The table lists the maximum shift of a host atom, outward shift of the neighbours and defect formation energy of 8 point defects in crystals that contain magnesium. All values were calculated with WC in SIESTA 5.4.2.

```
crystal     crystal structure                                                                         defect  max. shift of a host atom (Å)  mean outward shift of neighbours (Å)  defect formation energy (eV)
LiMg2Pt                  R-3m     Mg-on-Pt antisite, +2% biaxial strain in the (111) plane, cell of 32 atoms                           0.16                                  0.15                           2.6
Mg3Zn2CdO6               P3m1                              Cd-on-Zn antisite (site 1 of 2), cell of 36 atoms                           0.19                                  0.18                           1.1
Mg2Ge            antifluorite                                            Ge-on-Mg antisite, cell of 24 atoms                           0.01                                  0.01                           0.7
MgCd2S3                  P3m1                                     S vacancy (next to 4 Cd), cell of 23 atoms                           0.73                                 -0.40                           3.2
MgZnO2                 P4/mmm  Mg-on-Zn antisite, −0.75% biaxial strain in the (001) plane, cell of 32 atoms                           0.03                                 -0.02                          -2.7
MgCdTe2                  P3m1                                            Cd-on-Mg antisite, cell of 36 atoms                           0.03                                  0.02                           1.1
Mg2ZnCdTe4                 Cm                           Te vacancy (next to 3 Mg and 1 Zn), cell of 31 atoms                           0.79                                 -0.25                           3.2
MgZn2O3                  C2/m                                      O vacancy (site 2 of 4), cell of 23 atoms                           0.22                                 -0.05                           5.2
```

A higher defect formation energy usually goes with a larger maximum shift of a host atom in this table. The O vacancy in MgZn2O3 goes against this. Its defect formation energy is higher than that of the Te vacancy in Mg2ZnCdTe4 (5.2 eV against 3.2 eV). Yet its maximum shift of a host atom is smaller (0.22 Å against 0.79 Å). Split the table by whether the crystals contain cadmium. The 4 that do have a mean maximum shift of a host atom of 0.43 Å. The others have 0.10 Å. The maximum shift of a host atom spans from 0.01 Å for the Ge-on-Mg antisite in Mg2Ge to 0.79 Å for the Te vacancy in Mg2ZnCdTe4.

All defects are taken as neutral. Defect energies refer to exchange of atoms with the pure elements.